## Calculated minimum direct gaps of crystals of space group P3m1

For 12 crystals of space group P3m1, we worked out the minimum direct gaps. The method was PBEsol, and the program was SIESTA. The table shows the values. Before these calculations, the structures had been relaxed with a different method, r2SCAN. Unlike the other columns, the mean atomic mass is not calculated. It is taken from the formula.

\begin{tabular}{lrr}
\hline
crystal & minimum direct gap (eV) & mean atomic mass (u) \\
\hline
SiC7 & 3.34 & 14.02 \\
Si3GeO8 & 4.97 & 23.74 \\
Al5GaN6 & 3.37 & 24.06 \\
ZrSi4C5 & 0.99 & 26.36 \\
ZrSi3C4 & 1.14 & 27.94 \\
Al3InN4 & 1.51 & 31.47 \\
ScGaN2 & 2.22 & 35.67 \\
ScInO3 & 2.10 & 41.55 \\
AlGaIn2N4 & 0.55 & 47.80 \\
MgZn7Se2S6 & 1.73 & 52.02 \\
LaLuO3 & 4.27 & 72.38 \\
YAgSe2 & 1.76 & 88.68 \\
\hline
\end{tabular}

In this table, the mean atomic mass and the minimum direct gap do not seem to be related. Si3GeO8 has the largest minimum direct gap in the table, at 4.97 eV. AlGaIn2N4 has the smallest minimum direct gap, at 0.55 eV. The mean minimum direct gap is 3.78 eV for the 3 crystals that contain oxygen. It is 1.85 eV for the other crystals.